Volume per atom, density and formation energy in crystals of space group P-3m1 from calculations

This table lists the volume per atom, density and formation energy of 9 crystals of space group P-3m1. The values were calculated with AM05 in Quantum ESPRESSO 7.5. The mean atomic mass column was not calculated. It comes from the formula of each crystal.

```
crystal     volume per atom (Å³)  density (g/cm³)  mean atomic mass (u)  formation energy (eV/atom)
Rb2PtGe2                   42.22             4.02                 102.3                      −0.003
BaAg2Se2                   25.50             6.66                 102.2                      −0.861
BaCaLi2Bi2                 28.82             5.85                 101.5                      −0.835
Rb2PtSi2                   40.94             3.42                  84.4                       0.034
Al2CuAu                    16.38             7.97                  78.6                      −0.178
Rb2PtC2                    26.36             4.91                  78.0                       0.000
FeCoNi2                    10.49             9.19                  58.0                       0.005
Al2CuAg                    16.50             5.67                  56.3                       0.039
Al2CuPd                    15.63             5.95                  56.0                      −0.280
```

The largest volume per atom in the table belongs to Rb2PtGe2 (42.22 Å³). The smallest volume per atom belongs to FeCoNi2 (10.49 Å³). When the volume per atom is larger, the density is usually lower. Comparing Rb2PtGe2 and Rb2PtSi2 shows an exception. The volume per atom is larger for Rb2PtGe2 (42.22 Å³) than for Rb2PtSi2 (40.94 Å³). The density, however, is higher for Rb2PtGe2 (4.02 g/cm³) than for Rb2PtSi2 (3.42 g/cm³). A larger volume per atom would make Rb2PtGe2 less dense. Its atoms, however, are heavier on average than those of Rb2PtSi2. The values are 102.3 u and 84.4 u. Because density is mean atomic mass divided by volume per atom, Rb2PtGe2 ends up denser.